**Mean nearest-neighbour distance and density for a set of crystals of space group Pmm2**

This table records the mean nearest-neighbour distance and density calculated for 8 crystals of space group Pmm2. VASP was used with PBE throughout. The mean atomic mass was taken from the formula and was not calculated.

```
crystal,mean atomic mass (u),mean nearest-neighbour distance (Å),density (g/cm³)
Sn2Pb2TeSeS2,115,2.90,6.4
Al3Ru2W3,104,2.64,11.6
ZrHf2TiN4,69,2.23,10.1
Mg3Cd3Cu2O8,42,2.09,6.1
LiNbSO,37,2.08,4.0
AgRh3B4,57,2.07,9.0
Hf3SiO8,58,1.90,8.7
B4As3N,35,1.84,5.0
```

In most cases, a higher mean atomic mass went with a larger mean nearest-neighbour distance. Hf3SiO8 and Mg3Cd3Cu2O8 went against this. With a mean atomic mass of 58 u, Hf3SiO8 exceeded Mg3Cd3Cu2O8, at 42 u, yet the mean nearest-neighbour distance of Hf3SiO8 was 1.90 Å and thus smaller than the 2.09 Å of Mg3Cd3Cu2O8. The mean nearest-neighbour distance ranged from 1.84 Å for B4As3N to 2.90 Å for Sn2Pb2TeSeS2. The densities here were expected to be slightly too low, as PBE usually gives volumes slightly larger than measured.